Here we collect band gap and volume per atom of 8 crystals of space group R3 that contain selenium, each value calculated with PBE using CP2K 2026.2.

```
crystal     band gap (eV)  volume per atom (Å³)
Pd4Se3S5            0.000                 18.95
K6NbAsSe8           1.202                 33.47
AlGa2InSe6          0.000                 23.25
K6NbPSe8            1.714                 33.17
K6NbVSe8            1.288                 33.34
K6NbSbSe8           1.298                 34.04
Al3GaSe6            0.299                 21.54
AlGaIn2Se6          0.000                 24.40
```

The band gap and the volume per atom tend to rise together here: a larger band gap usually comes with a larger volume per atom. K6NbPSe8 and K6NbAsSe8 do not fit the tendency. With the larger band gap (1.714 eV against 1.202 eV), K6NbPSe8 still has the smaller volume per atom (33.17 Å³ against 33.47 Å³).